**Calculated maximum gap near the Fermi level and maximum atomic spin moment of point defects in crystals that contain aluminium**

In the table, calculated values of the maximum gap near the Fermi level and maximum atomic spin moment are given for 7 point defects in crystals that contain aluminium. The calculations were performed with VASP at the rSCAN level. The calculations were based on structures relaxed in advance with PBEsol.

| crystal | crystal structure | defect | max. gap near the Fermi level (eV) | max. spin moment of an atom (μB) |
|---|---|---|---|---|
| Al3GaO6 | Cm | Al vacancy (site 3 of 3), cell of 29 atoms | 4.2 | 0.582 |
| GaAl3N4 | C222 | Ga vacancy, −2.4% biaxial strain in the (110) plane, cell of 31 atoms | 1.9 | 0.491 |
| Al3InO6 | R3 | Pb-doped, cell of 40 atoms | 2.0 | 0.265 |
| ScAlGa2N4 | Pm | Pb-doped, cell of 32 atoms | 1.6 | 0.209 |
| Al2AsP | P-4m2 | Al-on-As antisite, cell of 32 atoms | 0.3 | 0.182 |
| AlInAsP | R3m | As interstitial, cell of 29 atoms | 0.6 | 0.172 |
| Al2SeS | – | Al-on-Se antisite, sheet, cell of 36 atoms | 1.0 | 0.057 |

The largest maximum gap near the Fermi level in the table is found for the Al vacancy in Al3GaO6 (4.2 eV), and the smallest for the Al-on-As antisite in Al2AsP (0.3 eV). Crystals with a larger maximum gap near the Fermi level tend to have a larger maximum atomic spin moment as well. The Al-on-Se antisite in Al2SeS goes against this: its maximum gap near the Fermi level is larger than that of the Al-on-As antisite in Al2AsP (1.0 eV against 0.3 eV), yet its maximum atomic spin moment is smaller (0.057 μB against 0.182 μB). The mean maximum gap near the Fermi level is 2.6 eV for the 3 crystals that contain gallium and 1.0 eV for those that do not.